**Crystals of space group P3m1 that contain nitrogen: calculated lattice parameter a, effective electron mass, maximum zone-centre phonon frequency without LO shift and minimum optical phonon frequency**

We report the lattice parameter a, effective electron mass, maximum zone-centre phonon frequency without LO shift and minimum optical phonon frequency of 9 crystals of space group P3m1 that contain nitrogen. Every value results from a calculation with PBEsol in Quantum ESPRESSO.

```json
[
  {"crystal": "AlBN2", "a (Å)": 2.851, "electron mass (mₑ)": 0.490, "max. phonon at Γ, no LO shift (cm⁻¹)": 1019.8, "min. optical phonon at Γ (cm⁻¹)": 301},
  {"crystal": "InBN2", "a (Å)": 3.035, "electron mass (mₑ)": 0.178, "max. phonon at Γ, no LO shift (cm⁻¹)": 1138.2, "min. optical phonon at Γ (cm⁻¹)": 180},
  {"crystal": "Al3Ga2InN6", "a (Å)": 3.198, "electron mass (mₑ)": 0.246, "max. phonon at Γ, no LO shift (cm⁻¹)": 824.9, "min. optical phonon at Γ (cm⁻¹)": 70},
  {"crystal": "YAl2InN4", "a (Å)": 3.370, "electron mass (mₑ)": 0.214, "max. phonon at Γ, no LO shift (cm⁻¹)": 772.6, "min. optical phonon at Γ (cm⁻¹)": 51},
  {"crystal": "YInN2", "a (Å)": 3.708, "electron mass (mₑ)": 0.117, "max. phonon at Γ, no LO shift (cm⁻¹)": 523.4, "min. optical phonon at Γ (cm⁻¹)": 104},
  {"crystal": "YScIn2N4", "a (Å)": 3.641, "electron mass (mₑ)": 0.155, "max. phonon at Γ, no LO shift (cm⁻¹)": 625.3, "min. optical phonon at Γ (cm⁻¹)": 76},
  {"crystal": "Ga3InN4", "a (Å)": 3.263, "electron mass (mₑ)": 0.110, "max. phonon at Γ, no LO shift (cm⁻¹)": 708.5, "min. optical phonon at Γ (cm⁻¹)": 76},
  {"crystal": "GaBN2", "a (Å)": 2.874, "electron mass (mₑ)": 0.383, "max. phonon at Γ, no LO shift (cm⁻¹)": 1050.3, "min. optical phonon at Γ (cm⁻¹)": 259},
  {"crystal": "ScGaInN3", "a (Å)": 3.163, "electron mass (mₑ)": 0.370, "max. phonon at Γ, no LO shift (cm⁻¹)": 619.0, "min. optical phonon at Γ (cm⁻¹)": 111}
]
```

A larger lattice parameter a mostly goes with a smaller effective electron mass in this set. One exception is Al3Ga2InN6: its lattice parameter a is larger than that of InBN2 (3.198 Å against 3.035 Å), yet its effective electron mass is larger (0.246 mₑ against 0.178 mₑ). Another exception involves Ga3InN4 and YScIn2N4. Here YScIn2N4 shows the larger lattice parameter a, 3.641 Å against 3.263 Å, and nevertheless a larger effective electron mass, 0.155 mₑ against 0.110 mₑ for Ga3InN4. Of all entries, AlBN2 shows the largest effective electron mass, at 0.490 mₑ, while Ga3InN4 shows the smallest effective electron mass, at 0.110 mₑ. Averaged over the 3 crystals that contain boron, the effective electron mass is 0.350 mₑ. The other crystals give a mean of 0.202 mₑ. In the series AlBN2 0.490 mₑ, GaBN2 0.383 mₑ, InBN2 0.178 mₑ, one element moves down its group of the periodic table, and the effective electron mass decreases with every step.